For 17 tungsten-doped crystals, the density of states near the Fermi level and change in volume per atom were calculated with PBE, using Quantum ESPRESSO. The results are gathered in the table below.

| crystal | crystal structure | defect | DOS within 0.4 eV of the Fermi level (states/eV per atom) | change in volume (%) |
|---|---|---|---|---|
| ZrAl | WC type | W-doped, cell of 36 atoms | 0.976 | −1.150 |
| ZrNi | Cmcm | W-doped, cell of 24 atoms | 0.886 | −1.789 |
| Zr3Ti2Si3 | P6_3/mcm | W-doped, cell of 32 atoms | 0.647 | −1.634 |
| Hf5Sb4 | P6_3/mcm | W-doped, cell of 36 atoms | 0.620 | −0.639 |
| VMoN2 | P-3m1 | W-doped, cell of 32 atoms | 0.475 | 0.097 |
| TiN | rock salt | W-doped, cell of 32 atoms | 0.422 | 0.395 |
| MoN | P6_3mc | W-doped, cell of 32 atoms | 0.408 | 0.091 |
| HfTi3N4 | R-3m | W-doped, cell of 32 atoms | 0.401 | 0.273 |
| HfTi2CN2 | P3m1 | W-doped, cell of 24 atoms | 0.379 | −1.499 |
| ZrHfTi2Si8 | Cm | W-doped, cell of 24 atoms | 0.369 | −0.331 |
| Ti2CN | P4/mmm | W-doped, cell of 32 atoms | 0.336 | 0.210 |
| Ta3NbC4 | Pm-3m | W-doped, cell of 32 atoms | 0.331 | −0.485 |
| Nb3B2 | P4/mbm | W-doped, cell of 30 atoms | 0.304 | −0.588 |
| Zr2HfCN2 | I4mm | W-doped, cell of 30 atoms | 0.254 | −0.957 |
| TiC | rock salt | W-doped, cell of 32 atoms | 0.210 | 0.006 |
| ScN | rock salt | W-doped, cell of 32 atoms | 0.172 | −1.625 |
| TaNb3N4 | P-6m2 | W-doped, cell of 32 atoms | 0.093 | −0.429 |

The density of states near the Fermi level ranges from 0.093 states/eV per atom for W-doped TaNb3N4 to 0.976 states/eV per atom for W-doped ZrAl. For these crystals the density of states near the Fermi level does not follow the change in volume per atom in any clear way. If we take the 5 crystals that contain zirconium, their mean density of states near the Fermi level is 0.626 states/eV per atom. For the remaining crystals it is 0.346 states/eV per atom.